### Crystals of space group R-3m that contain nitrogen: calculated density, elastic constant C12 and elastic constant C11

Calculated density, elastic constant C12 and elastic constant C11 are given below for 18 crystals of space group R-3m that contain nitrogen. All values were obtained with PET-MAD-S 1.6 using UPET.

\begin{tabular}{lrrr}
\hline
crystal & density (g/cm³) & C12 (GPa) & C11 (GPa) \\
\hline
HfGe5N8 & 7.394 & 131.2 & 463 \\
RuMoN2 & 9.500 & 264.1 & 456 \\
Ti6NbN7 & 5.843 & 138.7 & 436 \\
Ti5SiN8 & 4.305 & 163.8 & 418 \\
TiNb4C2N3 & 7.443 & 160.0 & 400 \\
Hf5GeN8 & 10.126 & 152.3 & 393 \\
HfV3N4 & 8.538 & 155.2 & 388 \\
Nb5C2N3 & 7.886 & 183.0 & 386 \\
Zr2Hf3N5 & 11.044 & 117.0 & 383 \\
Zr3Hf2N5 & 9.729 & 113.6 & 380 \\
Zr4HfN5 & 8.442 & 110.1 & 376 \\
ZrNb3N4 & 7.945 & 151.0 & 351 \\
Sr2NF & 4.537 & 32.4 & 122 \\
ZnCdC2N4 & 4.533 & 77.7 & 119 \\
Ca3MgC4N8 & 2.317 & 33.3 & 101 \\
HgCN2 & 7.127 & 70.5 & 95 \\
MgSn3C4N8 & 3.784 & 33.2 & 86 \\
NaN3 & 1.881 & 12.4 & 36 \\
\hline
\end{tabular}

There is a broad tendency for the elastic constant C12 and the elastic constant C11 to rise together, with some exceptions. Nb5C2N3 and HfGe5N8 run against this trend. The elastic constant C12 of Nb5C2N3 is higher (183.0 GPa versus 131.2 GPa), while its elastic constant C11 is lower (386 GPa versus 463 GPa). Of the crystals listed, RuMoN2 has the highest elastic constant C12 (264.1 GPa) and NaN3 the lowest (12.4 GPa). Some of the crystals here exist only on paper, and calculations of this sort cannot show which of them can be made.